## Calculated volume per atom, elastic constant C13, maximum zone-centre phonon frequency without LO shift and transverse speed of sound for crystals of four elements

The following table gives the volume per atom, elastic constant C13, maximum zone-centre phonon frequency without LO shift and transverse speed of sound for 9 crystals of four elements. The values are results of PET-OMat-S calculations run in UPET 0.3.1.

| crystal | volume per atom (Å³) | C13 (GPa) | max. phonon at Γ, no LO shift (cm⁻¹) | transverse speed of sound (km/s) |
|---|---|---|---|---|
| MnAlNiPd (P4mm) | 13.45 | 136 | 305.2 | 2.467 |
| CeNi2SiGe (I4mm) | 16.07 | 91 | 338.5 | 2.620 |
| Sc3Al3Ga2Ru (P-62m) | 17.84 | 75 | 351.6 | 3.453 |
| AlIn6As2P5 (R3m) | 26.45 | 31 | 361.1 | 2.579 |
| TaW2Si3Ge3 (I4mm) | 14.86 | 82 | 393.8 | 3.577 |
| NbCrRu4N6 (P-3m1) | 9.75 | 176 | 583.7 | 2.808 |
| Nb2Cr2CN (P4mm) | 11.58 | 145 | 602.1 | 4.243 |
| AlFeAsN (P3m1) | 15.79 | 63 | 648.8 | 2.133 |
| ScAl2In2N5 (R3m) | 13.56 | 79 | 769.8 | 3.593 |

Crystals with a higher elastic constant C13 tend to have a smaller volume per atom, although the relation is not strict. Against this tendency, CeNi2SiGe has a higher elastic constant C13 than ScAl2In2N5 (91 GPa and 79 GPa) but a larger volume per atom (16.07 Å³ and 13.56 Å³). The crystals AlIn6As2P5 and NbCrRu4N6 mark the two ends of the range in volume per atom, with 26.45 Å³ and 9.75 Å³, respectively.